Below are the cohesive energies of 19 crystals of two elements. They were calculated with the unnamed code, using PBE. The mean atomic mass was not a result of the calculations. It followed directly from the formula.

| crystal | structure | mean atomic mass (u) | cohesive energy (eV/atom) |
|---|---|---|---|
| ZrAu2 | I4/mmm | 161.72 | 4.7 |
| ScAu | CsCl type | 120.96 | 4.4 |
| AlIr | CsCl type | 109.60 | 6.3 |
| ZrRu | CsCl type | 96.15 | 7.1 |
| InAs | Fm-3m | 94.87 | 2.7 |
| LuN | rock salt | 94.49 | 6.5 |
| YGa2 | AlB2 type | 76.12 | 3.8 |
| MgTe | P6_3/mmc | 75.95 | 2.8 |
| CdS | Fm-3m | 72.23 | 2.4 |
| Zr2Si | I4/mcm | 70.18 | 6.4 |
| InN | zinc blende | 64.41 | 3.7 |
| Ni3Ge | Pm-3m | 62.18 | 4.8 |
| Na2Te | antifluorite | 57.86 | 2.5 |
| TeO2 | P2_12_12_1 | 53.20 | 3.9 |
| ZnS | P6_3mc | 48.72 | 2.9 |
| TiS2 | Fd-3m | 37.33 | 5.1 |
| TiS2 | P-3m1 | 37.33 | 5.1 |
| BSi | P6_3mc | 19.45 | 5.0 |
| BN | R3m | 12.41 | 7.0 |

In these results, mean atomic mass and cohesive energy did not appear to be related in any clear way. A similar mean atomic mass did not mean a similar cohesive energy: InAs and LuN had 94.87 u and 94.49 u, yet 2.7 eV/atom and 6.5 eV/atom.